Computed density and density of states near the Fermi level across crystals of space group Pmm2

Using VASP with LDA, we computed the density and density of states near the Fermi level for a set of 10 crystals of space group Pmm2, listed in the table that follows.

```
crystal     density (g/cm³)  DOS within 0.2 eV of the Fermi level (states/eV per atom)
Nb3AlNiMo3             8.94                                                       1.19
Zr2TeN                 7.70                                                       0.57
ZrVSiGe                6.44                                                       0.55
ZrNbSiGe               7.03                                                       0.49
Ni3Cu3Sn2              9.92                                                       0.48
ZrTaSiGe               9.20                                                       0.46
ZrTiW2Si4              8.47                                                       0.42
HfTiW2Si4              9.76                                                       0.40
Cu3Pd3Sb2             10.61                                                       0.38
ZrWN2                 11.68                                                       0.08
```

On the whole, the density and the density of states near the Fermi level run against each other: where the density is higher, the density of states near the Fermi level tends to be lower. Compare Nb3AlNiMo3 with ZrNbSiGe: the density is higher for Nb3AlNiMo3 (8.94 g/cm³ against 7.03 g/cm³), while the density of states near the Fermi level is higher (1.19 states/eV per atom against 0.49 states/eV per atom). We also see an exception in Ni3Cu3Sn2 compared with ZrTiW2Si4. At 9.92 g/cm³, Ni3Cu3Sn2 has a higher density than ZrTiW2Si4 (8.47 g/cm³), but a higher density of states near the Fermi level (0.48 states/eV per atom against 0.42 states/eV per atom). A clean group trend shows up in ZrVSiGe 0.55 states/eV per atom, ZrNbSiGe 0.49 states/eV per atom, ZrTaSiGe 0.46 states/eV per atom. As one element moves down its group, the density of states near the Fermi level goes down each time.